### Effective electron mass and band gap for a set of crystals that contain yttrium

For 9 crystals that contain yttrium, the table gives the effective electron mass and band gap as obtained from r2SCAN calculations carried out with GPAW 26.7.0. The geometries entering these calculations come from an earlier relaxation with PBEsol. Unlike the other columns, the mean atomic mass needs no calculation. It is fixed by the formula alone.

```
crystal        structure  electron mass (mₑ)  mean atomic mass (u)  band gap (eV)
KYTe2               R-3m                0.47                    96          1.562
Y3Sc2InN6           P2/m                0.30                    46          0.965
YBiH2O4               Pm                0.51                    45          3.073
YTaSiGeO8          I-4m2                1.87                    42          3.986
YScGaN3             P3m1                0.38                    41          1.192
YTaSi2O8           I-4m2                2.07                    38          3.953
Y2Al3GaIn2O12         R3                0.37                    38          3.912
Li2LuYF8             I-4                0.59                    36          8.136
LiYF4             I4_1/a                0.64                    29          8.971
```

The band gap and the effective electron mass go roughly hand in hand: a larger band gap usually comes with a larger effective electron mass. Y2Al3GaIn2O12 and KYTe2 show that the rule can fail. The band gap is larger for Y2Al3GaIn2O12 (3.912 eV) than for KYTe2 (1.562 eV), whereas the effective electron mass is smaller for Y2Al3GaIn2O12 (0.37 mₑ) than for KYTe2 (0.47 mₑ). Of the crystals listed, YTaSi2O8 has the largest effective electron mass, 2.07 mₑ, and Y3Sc2InN6 the smallest, 0.30 mₑ. With 3.953 eV and 3.912 eV, YTaSi2O8 and Y2Al3GaIn2O12 are close in band gap, yet their effective electron mass is 2.07 mₑ and 0.37 mₑ respectively.